**Values of net spin moments per atom for crystals that contain manganese**

We calculated net spin moments per atom for 17 crystals that contain manganese. The method was r2SCAN and the program was VASP. The results are collected in the table below. The atomic positions and cell shapes had already been relaxed with PBE+U. The present calculations start from those structures. Unlike the other columns, the mean atomic mass was not computed. It is simply read off from the formula.

| crystal | structure | net moment per atom (μB) | mean atomic mass (u) |
|---|---|---|---|
| Lu2MnO4 | P4/ncc | 0.00 | 66.98 |
| CsRbMnO3 | Cmce | 0.50 | 53.55 |
| RbMnBO3 | P2_13 | 0.00 | 33.20 |
| Ca2Mn2O5 | Pbam | 0.89 | 30.00 |
| MnFe2Co2O8 | C222_1 | 0.39 | 31.73 |
| KMnSO4 | Pnma | 0.00 | 27.16 |
| MnZnCr3O8 | P6_3mc | 0.85 | 31.10 |
| RbVMnF6 | Imma | 0.00 | 33.93 |
| KMnB3O6 | P-1 | 0.00 | 20.22 |
| V3Mn3Tl4O12 | F222 | 0.29 | 60.32 |
| V4MnO10 | C2/m | 0.47 | 27.91 |
| Sr2MnGe2O8 | P4bm | 0.23 | 38.73 |
| MnCr2F12 | I-42d | 0.47 | 25.79 |
| Rb2Mn2Sb2O7 | Imm2 | 0.61 | 48.95 |
| Nb4Mn3O13 | Cm | 0.25 | 37.22 |
| Li2MnCu3F8 | R-3m | 0.43 | 29.39 |
| Mg2MnCr2O8 | Pmn2_1 | 0.54 | 25.81 |

The net spin moment per atom and the mean atomic mass show no clear relation in this table. For the net spin moment per atom, a mean of 0.62 μB holds for the 3 crystals that contain chromium, and a mean of 0.29 μB for the others. These results come from calculations alone. They do not show that all of the crystals can be made, and some have only ever existed on paper.